# Maximum atomic spin moment, defect formation energy, maximum shift of a host atom and outward shift of the neighbours for a set of oxygen vacancies in crystals that contain oxygen

Calculations with r2SCAN in the unnamed code supply the maximum atomic spin moment, defect formation energy, maximum shift of a host atom and outward shift of the neighbours of 11 oxygen vacancies in crystals that contain oxygen, and these values make up the table below.

\begin{tabular}{lrrrrrr}
\hline
crystal & crystal structure & defect & max. spin moment of an atom (μB) & defect formation energy (eV) & max. shift of a host atom (Å) & mean outward shift of neighbours (Å) \\
\hline
LiNiP2O7 & C2 & O vacancy (site 4 of 4), cell of 32 atoms & 1.64 & 1.037 & 0.917 & 0.9 \\
CaMn2Si4O12 & C2 & O vacancy (site 2 of 6), cell of 37 atoms & 3.27 & 6.090 & 0.301 & -0.2 \\
SrRuTeO6 & P312 & O vacancy, cell of 26 atoms & 1.27 & 3.006 & 0.235 & -0.1 \\
Zr4HfO10 & I4/m & O vacancy (next to 4 Zr), cell of 44 atoms & 0.12 & 6.533 & 0.473 & 0.2 \\
ZnCr2O4 & I4\_1/amd & O vacancy, cell of 27 atoms & 2.44 & 5.266 & 0.317 & -0.1 \\
Ba2RuPbO6 & I4/m & O vacancy (6-fold site), cell of 29 atoms & 1.79 & 2.044 & 0.427 & 0.0 \\
Mg2VO3 & Immm & O vacancy (site 2 of 2), cell of 47 atoms & 2.29 & 6.447 & 0.108 & 0.0 \\
TaNbP2O10 & P4mm & O vacancy (site 3 of 4), cell of 27 atoms & 0.36 & 7.180 & 0.141 & 0.1 \\
MgCuO3 & R-3 & O vacancy, cell of 39 atoms & 0.74 & 0.341 & 0.274 & 0.1 \\
CrAg2O2 & P-3m1 & O vacancy, cell of 34 atoms & 2.55 & 4.305 & 0.055 & 0.1 \\
Al2CoO4 & spinel & O vacancy, cell of 55 atoms & 2.43 & 6.430 & 0.340 & -0.1 \\
\hline
\end{tabular}

Among these crystals, the O vacancy in TaNbP2O10 has the highest defect formation energy and the O vacancy in MgCuO3 the lowest. For these crystals, knowing the maximum shift of a host atom tells us little about the defect formation energy. All defects considered here are neutral. Their energies are given for atoms exchanged with the pure elements.